Listed below are 15 crystals of space group R-3m with their bulk modulus, density and Poisson's ratio, calculated in SevenNet 0.13.0 at the SevenNet-l3i5+D3(BJ) level. Unlike the other columns, the mean atomic mass comes directly from the formula.

| crystal | bulk modulus (GPa) | density (g/cm³) | Poisson's ratio | mean atomic mass (u) |
|---|---|---|---|---|
| Sc4GaN5 | 208.4 | 4.9 | 0.271 | 32.0 |
| Nb2Mo2O11 | 43.1 | 3.8 | 0.273 | 36.9 |
| Bi2Te3 | 36.0 | 7.9 | 0.304 | 160.2 |
| Sc4AlN5 | 212.3 | 4.3 | 0.250 | 27.7 |
| Bi8Se9 | 37.6 | 8.1 | 0.324 | 140.2 |
| Y4HfTi3O14 | 188.9 | 5.6 | 0.288 | 41.0 |
| Bi2Te2S | 34.5 | 7.7 | 0.285 | 141.0 |
| Ge3SnBi4O14 | 183.8 | 8.4 | 0.328 | 63.5 |
| BiSbTeSe2 | 32.2 | 7.1 | 0.290 | 123.3 |
| Sb2S3 | 50.2 | 4.9 | 0.312 | 67.9 |
| Sc4InN5 | 198.9 | 5.3 | 0.246 | 36.5 |
| Zr3Hf2O10 | 242.7 | 7.9 | 0.323 | 52.7 |
| Zn2AlIn3O8 | 157.1 | 6.1 | 0.322 | 45.0 |
| ZrSi5N8 | 270.1 | 4.5 | 0.237 | 24.6 |
| NaAsSe2 | 45.5 | 4.7 | 0.285 | 64.0 |

The mean atomic mass and the bulk modulus tend to move in opposite directions: where the mean atomic mass is higher, the bulk modulus is mostly lower. Compared with Nb2Mo2O11, Ge3SnBi4O14 has a higher mean atomic mass (63.5 u against 36.9 u) but a bulk modulus that is higher (183.8 GPa against 43.1 GPa). This pair runs against the tendency. Splitting the table gives 4 crystals that contain nitrogen, with a mean bulk modulus of 222.4 GPa. The other crystals average 95.6 GPa. These results do not establish that all listed crystals can be made, and some of them are known only on paper.